Results on density, mean nearest-neighbour distance and formation energy for crystals that contain aluminium

Listed here are 8 crystals that contain aluminium with their density, mean nearest-neighbour distance and formation energy, each obtained from a PBEsol+D3(BJ) calculation in SIESTA 5.4.2.

| crystal | structure | density (g/cm³) | mean nearest-neighbour distance (Å) | formation energy (eV/atom) |
|---|---|---|---|---|
| AlGa6As5P2 | Cm | 4.802 | 2.398 | -0.317 |
| AlIn2P3 | P3m1 | 4.128 | 2.443 | -0.236 |
| AlIn2Sb3 | P3m1 | 5.356 | 2.724 | -0.003 |
| AlIn5N6 | P3m1 | 6.478 | 2.085 | -0.385 |
| AlGaInN3 | Cm | 5.720 | 1.943 | -0.872 |
| Al3InO6 | R3 | 5.157 | 1.895 | -2.779 |
| AlIn2As3 | P3m1 | 5.108 | 2.534 | -0.215 |
| Al2O3 | C2/m | 3.647 | 1.788 | -3.120 |

- For formation energy, the range runs from -3.120 eV/atom for Al2O3 up to -0.003 eV/atom for AlIn2Sb3.
- In this set, formation energy and mean nearest-neighbour distance put the crystals in one and the same order.
- For AlIn2P3 -0.236 eV/atom, AlIn2As3 -0.215 eV/atom, AlIn2Sb3 -0.003 eV/atom, the formation energy increases steadily as one element moves down its group.